# Crystals that contain titanium and their calculated minimum direct gap and volume per atom

Calculated values of minimum direct gap and volume per atom are given below for 12 crystals that contain titanium. All were obtained with BLYP using VASP.

| crystal | structure | minimum direct gap (eV) | volume per atom (Å³) |
|---|---|---|---|
| TiSiO4 | F-43m | 4.0 | 21.309 |
| TiSi2O6 | C222 | 4.0 | 16.263 |
| Sr2TiSnO6 | P4/mmm | 2.8 | 13.458 |
| Sr2TiSnO6 | Pmm2 | 2.7 | 13.619 |
| Ba2TiSnO6 | P4/mmm | 2.3 | 14.388 |
| TiSnPb2O6 | P4/mmm | 2.1 | 13.734 |
| Ba2TiSnO6 | Pmm2 | 1.8 | 14.631 |
| TiGe2SnO6 | P4/mmm | 1.8 | 12.951 |
| BaTiO3 | cubic perovskite | 1.8 | 13.570 |
| Ti3SnO8 | Immm | 1.6 | 11.483 |
| TiSiC2 | R3m | 1.4 | 12.202 |
| TiSiC2 | P-4m2 | 0.5 | 12.229 |

Among the crystals listed, TiSiO4 has the largest volume per atom, at 21.309 Å³, and Ti3SnO8 the smallest, at 11.483 Å³. The volume per atom is mostly larger where the minimum direct gap is larger. This tendency is not followed by Sr2TiSnO6 (P4/mmm) and Ba2TiSnO6 (Pmm2). Although Sr2TiSnO6 (P4/mmm) has the larger minimum direct gap (2.8 eV against 1.8 eV), its volume per atom is smaller (13.458 Å³ against 14.631 Å³).